This table holds calculated mean nearest-neighbour distances for 15 crystals of space group I4/mmm that contain nitrogen. The method is MACE-MPA-0, and the program is MACE. The column of mean atomic mass follows directly from each formula.

| crystal | mean atomic mass (u) | mean nearest-neighbour distance (Å) |
|---|---|---|
| Sc2GaN3 | 33.61 | 2.141 |
| Ca2ZnN2 | 34.71 | 2.074 |
| Sc2GaInN4 | 41.31 | 2.203 |
| Zr2TiN3 | 45.39 | 2.200 |
| YIn2BN4 | 48.17 | 1.877 |
| Nb4VN5 | 49.26 | 2.139 |
| Fe4Co4N | 52.57 | 2.023 |
| ZrHfTi2N4 | 52.68 | 2.203 |
| Nb4N3 | 59.09 | 2.190 |
| HfNb4N5 | 62.01 | 2.216 |
| TaNb4N5 | 62.26 | 2.186 |
| Sc2In2As3N | 69.79 | 2.467 |
| Ta3Nb4N7 | 72.32 | 2.196 |
| Hf2TiN3 | 74.48 | 2.192 |
| W4N3 | 111.05 | 2.136 |

The largest mean nearest-neighbour distance belongs to Sc2In2As3N (2.467 Å), the smallest to YIn2BN4 (1.877 Å). The mean atomic mass does not follow the mean nearest-neighbour distance in any clear way. The mean nearest-neighbour distance of Sc2GaInN4 (2.203 Å) is close to that of Hf2TiN3 (2.192 Å). Their mean atomic masses, 41.31 u and 74.48 u, are not.